# The minimum optical phonon frequency, maximum zone-centre phonon frequency without LO shift, density and volume per atom of crystals that contain hafnium

The following table lists 16 crystals that contain hafnium together with their minimum optical phonon frequency, maximum zone-centre phonon frequency without LO shift, density and volume per atom, values that were obtained from SevenNet-0 calculations carried out in SevenNet 0.13.0.

```
crystal,min. optical phonon at Γ (cm⁻¹),"max. phonon at Γ, no LO shift (cm⁻¹)",density (g/cm³),volume per atom (Å³)
ZrHf2O6 (Immm),85.73,633.50,9.088,11.049
Zr3Hf (P-6m2),40.23,101.25,8.079,23.234
HfSiN2O (Cm),124.55,960.49,5.810,14.324
Hf2TiVSi4 (Pm),81.32,427.60,7.464,15.799
HfTaNbN3 (Amm2),87.80,561.88,12.052,11.353
NaLaHfPbO6 (F-43m),-245.01,837.80,7.355,14.531
EuHfAgWO6 (F-43m),-170.82,799.58,8.926,13.360
HfTaCrN3 (Imm2),43.31,487.04,11.800,10.635
Hf2SiPbO8 (P3m1),-86.98,1024.15,3.559,28.003
Hf2Ti2TaN5 (R3m),68.55,560.24,10.938,10.683
HfSiGeSnO8 (I-4m2),122.27,933.94,6.325,11.506
HfTiSi4 (Amm2),86.64,359.39,6.034,15.535
HfTa3O8 (P4/mmm),-137.98,567.43,11.055,10.632
Hf2GeN4 (R3m),41.19,775.35,9.316,12.366
Hf2TiC3 (P-3m1),104.34,645.26,10.316,11.828
Hf5As5O2 (C2/m),30.16,360.94,10.181,17.657
```

As a rough tendency, rather than a strict rule, the volume per atom is smaller for those crystals whose density is higher. An exception can be seen in Hf5As5O2 compared with HfSiGeSnO8, since Hf5As5O2 has a higher density (10.181 g/cm³ as opposed to 6.325 g/cm³) but a larger volume per atom (17.657 Å³ as opposed to 11.506 Å³). The mean atomic mass of Hf5As5O2, 108 u, exceeds that of HfSiGeSnO8, 44 u, by enough to make Hf5As5O2 the denser crystal, even though its volume per atom is larger. Within this set, Hf2SiPbO8 has the largest volume per atom, at 28.003 Å³, whereas HfTa3O8 has the smallest volume per atom, at 10.632 Å³. The mean volume per atom is 10.826 Å³ among the 4 crystals that contain tantalum and 15.766 Å³ among those that do not.

The phonon frequencies listed in the table follow the usual convention, by which an imaginary frequency is given as a negative number, and the presence of such a mode means that the structure is unstable in this form.